For 9 crystals of three elements, density and mean nearest-neighbour distance were calculated with CHGNet 0.3.0+D3(BJ), using the chgnet package. The results are collected below. Mean atomic masses are taken from the formulas, not from the calculations.

```
crystal	structure	density (g/cm³)	mean atomic mass (u)	mean nearest-neighbour distance (Å)
Cd2SeS	P3m1	5.174	84	2.5707
LiAgTe	half-Heusler	5.957	81	2.7997
CdSnO2	P4mm	6.905	66	2.2145
NdOF	R-3m	6.644	60	2.4123
ZrHfO4	P-4m2	8.216	56	2.0777
AlIn3N4	R3m	6.203	53	2.0576
CuWO4	P-1	7.625	52	1.8833
CoAgO2	R-3m	7.468	50	1.9644
ZrNCl	Pmmn	3.928	47	2.2899
```

- Most crystals with a higher mean atomic mass also have a larger mean nearest-neighbour distance, with some exceptions.
- Compare AlIn3N4 and ZrNCl. With 53 u, the mean atomic mass of AlIn3N4 is higher than the 47 u of ZrNCl, yet its mean nearest-neighbour distance, 2.0576 Å, is smaller than 2.2899 Å.
- The mean nearest-neighbour distance ranges from 1.8833 Å for CuWO4 to 2.7997 Å for LiAgTe.